The table below lists density, formation energy and lattice parameter b for 9 crystals of space group P2/m that contain nitrogen, all calculated at the PBEsol level with VASP 6.6.1.

| crystal | density (g/cm³) | formation energy (eV/atom) | b (Å) |
|---|---|---|---|
| YAl5N6 | 4.548 | −1.31 | 2.9802 |
| HfTiCr2N4 | 8.536 | −1.27 | 3.0540 |
| HfTi2NbN4 | 8.670 | −1.77 | 3.0554 |
| Nb7MoN8 | 8.545 | −1.10 | 3.0713 |
| HfTiNbWN4 | 11.281 | −1.31 | 3.0752 |
| YGa5N6 | 7.018 | −0.41 | 3.0984 |
| HfTiNbRuN4 | 9.629 | −1.12 | 3.1201 |
| ScGa2InN4 | 6.922 | −0.53 | 3.1295 |
| YIn5N6 | 8.035 | −0.21 | 3.3350 |

As a rule, a higher formation energy goes along with a larger lattice parameter b in this table. Against this trend, YAl5N6 has a higher formation energy than HfTi2NbN4 (−1.31 eV/atom and −1.77 eV/atom), but its lattice parameter b of 2.9802 Å is smaller than the 3.0554 Å of HfTi2NbN4.

Going down the group in YAl5N6 2.9802 Å, YGa5N6 3.0984 Å, YIn5N6 3.3350 Å, the lattice parameter b increases every time. Among these crystals, YIn5N6 has the largest lattice parameter b (3.3350 Å) and YAl5N6 the smallest (2.9802 Å).